# Exercise: net spin moments per atom for crystals of three elements

The net spin moments per atom of 7 crystals of three elements were calculated with AM05. The program was VASP. The results are in the table. Before these calculations, the structures had been relaxed with r2SCAN. The mean atomic mass does not come from the calculations. It is found from the formula alone.

```
crystal               net moment per atom (μB)  mean atomic mass (u)
CoRu5Sn6 (C2/m)                           0.23                   106
VCrB4 (Pmma)                              0.20                    24
Al2CoPd6 (Cm)                             0.25                    83
NbNiO4 (P2/c)                             0.17                    36
Rb3Mo2Cl9 (P6_3/mmc)                      0.29                    55
NaTi2O4 (Pnma)                            0.14                    26
FeNiPt2 (P4/mmm)                          1.19                   126
```

- The net spin moment per atom ranges from 0.14 μB for NaTi2O4 to 1.19 μB for FeNiPt2.
- There is a trend. A larger net spin moment per atom tends to go with a higher mean atomic mass.
- Not every pair follows the trend. Take Rb3Mo2Cl9 and CoRu5Sn6, with a net spin moment per atom of 0.29 μB and 0.23 μB. The mean atomic mass values are 55 u and 106 u. So the mean atomic mass of Rb3Mo2Cl9 is lower, against the trend.